The rows hold 12 crystals that contain selenium. Their transverse speed of sound and elastic constant C33 are calculated values, obtained with PET-OMAD-S in UPET. Mean atomic mass comes from the formula alone, not from the calculations.

| crystal | structure | transverse speed of sound (km/s) | C33 (GPa) | mean atomic mass (u) |
|---|---|---|---|---|
| Mg3CdSeS3 | R3m | 2.22 | 84.40 | 45 |
| Zn6Cd2SeS7 | P3m1 | 2.43 | 130.77 | 58 |
| BeCd3Se2S2 | P3m1 | 1.90 | 118.79 | 71 |
| Mg2HfGeSe6 | R3 | 2.02 | 84.38 | 77 |
| Zn2TeSe | R-3m | 1.97 | 92.77 | 84 |
| GeSnSe2 | P4/mmm | 2.11 | 150.56 | 87 |
| MgCdHgSe3 | P3m1 | 1.50 | 72.33 | 96 |
| Cd3TeSe2 | P-3m1 | 1.84 | 86.53 | 104 |
| LuTlSe2 | R-3m | 1.52 | 65.47 | 134 |
| HgSe | wurtzite | 1.25 | 79.03 | 140 |
| Hg4Te3Se | R3m | 1.20 | 68.00 | 158 |
| Bi8Se3S | P3m1 | 1.25 | 61.42 | 162 |

The elastic constant C33 of GeSnSe2 is the highest here, at 150.56 GPa. That of Bi8Se3S is the lowest, at 61.42 GPa. Crystals with a higher transverse speed of sound tend to have a higher elastic constant C33. Exceptions exist. Take Mg3CdSeS3: its transverse speed of sound, 2.22 km/s, is higher than that of BeCd3Se2S2, 1.90 km/s. Yet its elastic constant C33, 84.40 GPa, is lower than that of BeCd3Se2S2, 118.79 GPa. Of the crystals, 3 contain mercury. Their mean elastic constant C33 is 73.12 GPa, against 97.23 GPa for the others.